### Worked example: density, longitudinal speed of sound and mean nearest-neighbour distance of crystals that contain germanium

Here 11 crystals that contain germanium are compared by their density, longitudinal speed of sound and mean nearest-neighbour distance, each value calculated with r2SCAN as implemented in VASP.

| crystal | structure | density (g/cm³) | longitudinal speed of sound (km/s) | mean nearest-neighbour distance (Å) |
|---|---|---|---|---|
| Si5GeSn2 | Amm2 | 3.94 | 6.1 | 2.4248 |
| LaGe3 | Cu3Au type | 6.77 | 4.3 | 3.1392 |
| BeCdGe2As4 | I-4 | 5.23 | 4.9 | 2.3748 |
| CsGeI2F | P4/mmm | 4.72 | 3.2 | 2.8735 |
| NbCoGe | half-Heusler | 8.19 | 6.5 | 2.4541 |
| Ca6SiGeO2 | P4/mmm | 2.96 | 6.9 | 2.5499 |
| Ga4SiGeSe2 | I-4 | 4.76 | 4.8 | 2.4343 |
| Si3Ge | Cmcm | 3.15 | 7.6 | 2.3613 |
| SrGe2PbO6 | Fm-3m | 7.94 | 6.8 | 2.0724 |
| GeO2 | P4_2/mnm | 6.20 | 8.7 | 1.8815 |
| SiGe2Sn | P-4m2 | 4.88 | 5.2 | 2.4883 |

At the top of the range stands GeO2, with a longitudinal speed of sound of 8.7 km/s. At the bottom stands CsGeI2F, with 3.2 km/s. Next, set longitudinal speed of sound against mean nearest-neighbour distance. On the whole, the crystals with a higher longitudinal speed of sound are those with a smaller mean nearest-neighbour distance. Ca6SiGeO2 runs against this trend. Its longitudinal speed of sound is higher than that of BeCdGe2As4 (6.9 km/s against 4.9 km/s), yet its mean nearest-neighbour distance is larger (2.5499 Å against 2.3748 Å). Among the crystals, 3 contain oxygen. Their mean longitudinal speed of sound is 7.5 km/s, while that of the others is 5.3 km/s.